Single layers that contain oxygen: mean nearest-neighbour distance and in-plane Young's modulus

This table holds mean nearest-neighbour distance and in-plane Young's modulus for 11 single layers that contain oxygen, each obtained from PBEsol calculations run in VASP 6.6.1.

```
crystal,mean nearest-neighbour distance (Å),in-plane Young's modulus (N/m)
Cs2O,2.82,14
LaClO,2.61,94
BiBrO,2.60,87
BiClO,2.55,91
HfSeO,2.29,120
Na2O,2.29,38
Ag2O,2.28,30
MoO2,2.02,217
CdAsO3,1.86,60
ZnAl2O4,1.80,85
CdPO3,1.72,69
```

The mean nearest-neighbour distance is largest for Cs2O at 2.82 Å and smallest for CdPO3 at 1.72 Å. Sorting by in-plane Young's modulus gives no recognizable pattern in mean nearest-neighbour distance.